Calculations with LDA in CP2K gave the layer spacing, energy above the bulk and band gap of 10 sheets that contain molybdenum, which are collected in the table.

| crystal | form | layer spacing (Å) | energy above the bulk (J/m²) | band gap (eV) |
|---|---|---|---|---|
| MoSe2 | 5 layers | 6.3765 | 0.239 | 0.81 |
| Mo2TeSe3 | 2 layers | 6.5901 | 0.248 | 0.92 |
| MoTe2 | 4 layers | 6.9616 | 0.252 | 0.75 |
| Mo3Se2S4 | 2 layers | 6.1592 | 0.290 | 1.15 |
| Mo4Te2SeS5 | 2 layers | 6.4811 | 0.318 | 0.57 |
| MoS2 | 2 layers | 5.9329 | 0.377 | 1.12 |
| TiVMo2Te8 | 2 layers | 13.1673 | 0.378 | 0.00 |
| ZrMoS4 | 2 layers | 5.8649 | 0.388 | 0.00 |
| VMoS4 | 3 layers | 5.8316 | 0.427 | 0.00 |
| MoSnS4 | 2 layers | 5.5611 | 0.430 | 0.00 |

The data indicate that a smaller band gap is usually found alongside a higher energy above the bulk. Compared with MoSe2, Mo3Se2S4 has a higher energy above the bulk, 0.290 J/m² against 0.239 J/m². Its band gap, however, is larger: 1.15 eV against 0.81 eV. Although MoS2 and TiVMo2Te8 are close in energy above the bulk, at 0.377 J/m² and 0.378 J/m², their band gap is 1.12 eV and 0.00 eV respectively.